Table of crystals with the spinel structure with lattice parameter a and maximum zone-centre phonon frequency without LO shift

Below are lattice parameter a and maximum zone-centre phonon frequency without LO shift for 15 crystals with the spinel structure. All numbers come from our own MACE-MPA-0 calculations in MACE.

| crystal | a (Å) | max. phonon at Γ, no LO shift (cm⁻¹) |
|---|---|---|
| CaMn2Se4 | 11.2113 | 242.38 |
| PdRh2O4 | 8.7938 | 454.49 |
| Ti2CoO4 | 8.5241 | 489.04 |
| Cu2SnO4 | 8.6799 | 534.50 |
| Al2GeO4 | 8.5607 | 684.17 |
| TiCu2O4 | 8.4390 | 661.00 |
| MgIn2O4 | 9.0346 | 565.98 |
| CdNi2O4 | 8.5923 | 582.87 |
| CaLu2S4 | 11.3000 | 324.57 |
| CdAl2O4 | 8.4549 | 744.38 |
| FeRh2O4 | 8.6391 | 574.24 |
| La2CdS4 | 11.7897 | 293.03 |
| TiNi2O4 | 8.4344 | 725.71 |
| Co2CuTe4 | 10.7450 | 247.93 |
| Y2MgSe4 | 11.7253 | 224.08 |

- For the maximum zone-centre phonon frequency without LO shift, CdAl2O4 leads the table with 744.38 cm⁻¹, and Y2MgSe4 comes last with 224.08 cm⁻¹.
- We see a general tendency for a higher maximum zone-centre phonon frequency without LO shift to go with a smaller lattice parameter a.
- FeRh2O4 and Ti2CoO4 do not fit the tendency. With the higher maximum zone-centre phonon frequency without LO shift (574.24 cm⁻¹ against 489.04 cm⁻¹), FeRh2O4 still has the larger lattice parameter a (8.6391 Å against 8.5241 Å).
- We split the table: 10 crystals contain oxygen and average 601.64 cm⁻¹ for the maximum zone-centre phonon frequency without LO shift, the remaining ones 266.40 cm⁻¹.